# Films that contain aluminium: work function and surface energy

All values in the following table come from PBE calculations in Quantum ESPRESSO and give the work function and surface energy of 12 films that contain aluminium.

```
crystal,crystal structure,film,work function (eV),surface energy (J/m²)
Al3Ru2(001),I4/mmm,7.2 Å,3.4,1.4
Sc4AlN5(100),C2/m,18.2 Å,3.2,3.3
NbAlCo2(110),P4/mmm,4.0 Å,4.2,2.1
AlCu(11-20),WC type,5.6 Å,4.0,1.1
AlNiCu2(11-20),P3m1,6.7 Å,4.5,1.5
Al4Ni(001),I4/m,7.7 Å,4.1,0.8
Al2NiCu(110),P4/mmm,10.4 Å,4.7,1.3
YAlPd(10-10),P-62m,12.4 Å,3.0,1.4
Ta2AlCu(110),Pmmm,4.6 Å,4.7,2.0
Al5As2N3(100),I-4m2,5.3 Å,4.1,1.0
AlNi2As(010),Pmc2_1,5.7 Å,4.6,0.8
AlCo(010),C2/m,5.8 Å,4.7,2.0
```

No clear trend links the work function to the surface energy in the data shown here. The 4 crystals that contain copper have a mean work function of 4.5 eV, while the others average 3.9 eV.